Below are density of states near the Fermi level and maximum shift of a host atom of 7 germanium interstitials, calculated with GFN1-xTB using tblite.

| crystal | crystal structure | defect | DOS within 0.4 eV of the Fermi level (states/eV per atom) | max. shift of a host atom (Å) |
|---|---|---|---|---|
| SiGe7 | Cm | Ge interstitial, cell of 33 atoms | 0.21 | 0.190 |
| SiGe4C5 | Cm | Ge interstitial, cell of 31 atoms | 0.04 | 1.980 |
| Ge | Pm-3m | Ge interstitial, cell of 33 atoms | 0.43 | 0.334 |
| Si5Ge5SnC | Pm | Ge interstitial, cell of 25 atoms | 0.19 | 0.834 |
| SiGe6Sn | P3m1 | Ge interstitial, cell of 33 atoms | 0.18 | 2.031 |
| Si4Ge3SnC2 | Cm | Ge interstitial, cell of 31 atoms | 0.10 | 0.943 |
| Ge3C | P3m1 | Ge interstitial, cell of 33 atoms | 0.17 | 1.480 |

The Ge interstitial in Ge has the highest density of states near the Fermi level (0.43 states/eV per atom), the Ge interstitial in SiGe4C5 the lowest (0.04 states/eV per atom). The density of states near the Fermi level and the maximum shift of a host atom tend to move in opposite directions: higher density of states near the Fermi level, smaller maximum shift of a host atom. The Ge interstitial in SiGe6Sn breaks the pattern relative to the Ge interstitial in Si4Ge3SnC2, with a higher density of states near the Fermi level (0.18 states/eV per atom vs 0.10 states/eV per atom) but a larger maximum shift of a host atom (2.031 Å vs 0.943 Å).